Results for point defects in crystals that contain titanium: calculated density of states near the Fermi level, change in volume per atom and distance to the site's neighbours

For each of 12 point defects in crystals that contain titanium, the density of states near the Fermi level, change in volume per atom and distance to the site's neighbours given in the table were obtained from PBE calculations carried out with the unnamed plane-wave code.

```
crystal     crystal structure                                             defect  DOS within 0.4 eV of the Fermi level (states/eV per atom)  change in volume (%)  mean distance to neighbours (Å)
HfTi3                  P4/mmm                         Mo-doped, cell of 32 atoms                                                      1.675                −1.349                            2.982
ZrTi3N4                  Cmmm                         Mo-doped, cell of 32 atoms                                                      0.414                −1.230                            2.210
TiTaSi4                  C2/m                         Ni-doped, cell of 36 atoms                                                      0.335                −1.082                            2.585
ZrTiSi2                Pmn2_1                          V-doped, cell of 32 atoms                                                      0.409                −0.693                            2.618
Ti3Ir                   Pm-3n                         Fe-doped, cell of 32 atoms                                                      1.374                −0.619                            2.771
TiNb5C3N3                  Cm                                            11.1% O                                                      0.430                 0.062                            2.364
TiAl2CoPt2               Amm2                          W-doped, cell of 36 atoms                                                      0.699                 0.134                            2.760
Ti7PtSi8                   Pm                         Al-doped, cell of 32 atoms                                                      0.582                 0.626                            2.654
TiCoNiSi6                P3m1                         Ge-doped, cell of 36 atoms                                                      0.302                 0.630                            2.619
Ti3TaSi4                 Pmmm                         Ag-doped, cell of 32 atoms                                                      0.586                 0.921                            2.876
TiNi                   P2_1/m  12.5% Ag, −1.5% biaxial strain in the (010) plane                                                      1.016                 2.739                            2.721
HfTi4N5                  R-3m                                              20% S                                                      0.507                10.322                            2.584
```

With a distance to the site's neighbours of 2.982 Å, Mo-doped HfTi3 stands at the top of the set. Mo-doped ZrTi3N4 stands at the bottom, with 2.210 Å. Crystals with a larger distance to the site's neighbours tend to have a higher density of states near the Fermi level as well, although the trend is not without exceptions. An exception is Ge-doped TiCoNiSi6. Its distance to the site's neighbours (2.619 Å) is larger than that of TiNb5C3N3 with 11.1% O (2.364 Å), yet its density of states near the Fermi level, 0.302 states/eV per atom, is lower than the 0.430 states/eV per atom of TiNb5C3N3 with 11.1% O. The comparison of Ni-doped TiTaSi4 with Mo-doped ZrTi3N4 gives a further exception. With 2.585 Å, the distance to the site's neighbours of Ni-doped TiTaSi4 is larger than the 2.210 Å of Mo-doped ZrTi3N4, whereas the density of states near the Fermi level of Ni-doped TiTaSi4, at 0.335 states/eV per atom, is lower than that of Mo-doped ZrTi3N4, at 0.414 states/eV per atom. Taking separately the 3 crystals that contain nitrogen, one finds a mean distance to the site's neighbours of 2.386 Å for them and of 2.732 Å for the rest.